Computed elastic constant C13 and longitudinal speed of sound of crystals of space group R3m

The following table covers 8 crystals of space group R3m and gives their elastic constant C13 and longitudinal speed of sound as calculated with PET-OMAD-S in UPET 0.3.1.

| crystal | C13 (GPa) | longitudinal speed of sound (km/s) |
|---|---|---|
| Li4Ag2PbBi | 19 | 2.94 |
| Rb2IBrO6 | 11 | 3.00 |
| SnPbTeS | 38 | 3.28 |
| Mg4Te2SeS | 27 | 4.18 |
| AgPtRh3 | 139 | 5.04 |
| CuRh2N2Cl2 | 83 | 5.12 |
| Al8AsP7 | 44 | 7.35 |
| ZrSiGe4N8 | 124 | 8.11 |

A higher longitudinal speed of sound usually goes with a higher elastic constant C13 in this set. Compare Al8AsP7 and AgPtRh3. The longitudinal speed of sound of Al8AsP7 is higher, 7.35 km/s against 5.04 km/s, yet its elastic constant C13 of 44 GPa is lower than the 139 GPa of AgPtRh3. Similar longitudinal speeds of sound, 5.04 km/s for AgPtRh3 and 5.12 km/s for CuRh2N2Cl2, go with distinct elastic constants C13, 139 GPa and 83 GPa.